## Elastic constant C12, elastic constant C11 and Young's modulus of crystals with the rock-salt structure

The rows hold 6 crystals with the rock-salt structure. Their elastic constant C12, elastic constant C11 and Young's modulus are calculated values, obtained with TPSS in VASP 6.6.1.

\begin{tabular}{lrrr}
\hline
crystal & C12 (GPa) & C11 (GPa) & Young's modulus (GPa) \\
\hline
MgO & 90.3 & 292.9 & 298.16 \\
SnSe & 10.8 & 134.4 & 73.06 \\
SnTe & 1.9 & 122.9 & 68.26 \\
NaCl & 9.7 & 44.3 & 33.94 \\
NaBr & 8.2 & 37.7 & 27.95 \\
KI & 3.4 & 21.3 & 13.34 \\
\hline
\end{tabular}

Sort the rows by Young's modulus, and the elastic constant C12 mostly rises along with it. SnTe breaks the tendency. With 68.26 GPa, its Young's modulus is higher than the 27.95 GPa of NaBr. Its elastic constant C12 of 1.9 GPa is lower than the 8.2 GPa of NaBr. The elastic constant C12 of MgO is the highest here, at 90.3 GPa. That of SnTe is the lowest, at 1.9 GPa.